Each row of the table is one of 10 crystals that contain aluminium. The columns give the formation energy and minimum direct gap. All entries were obtained with PBEsol in VASP 6.6.1.

```
crystal      structure  formation energy (eV/atom)  minimum direct gap (eV)
La2ScAlO6           Pm                      -3.422                      3.8
Sc2AlGaSiO8         Cm                      -2.885                      3.7
YAlO3               Cm                      -3.195                      3.6
LaLuAl2O6       P4/mmm                      -3.330                      3.6
Al5In3N8            Pm                      -0.882                      1.6
MgAl4SnO8         C2/m                      -2.510                      1.6
Al5SbAs4            Cm                      -0.355                      1.1
LiAlS2            Pmmm                      -0.887                      0.5
Al4Sb2AsP          R3m                      -0.245                      0.5
Al3GaSbAs3        Ima2                      -0.299                      0.5
```

The formation energy ranges from -3.422 eV/atom for La2ScAlO6 to -0.245 eV/atom for Al4Sb2AsP. The formation energy and the minimum direct gap tend to move in opposite directions. This holds for most entries. An exception appears with Al5SbAs4 and LiAlS2. With -0.355 eV/atom, Al5SbAs4 has the higher formation energy, while LiAlS2 has -0.887 eV/atom. The minimum direct gap of Al5SbAs4, 1.1 eV, is larger than the 0.5 eV of LiAlS2. Split the table into the 5 crystals that contain oxygen and the others. The mean formation energy is -3.068 eV/atom in the first group. It is -0.534 eV/atom in the second.

Calculations of this kind leave open whether each crystal can be made. Some of the crystals exist only on paper.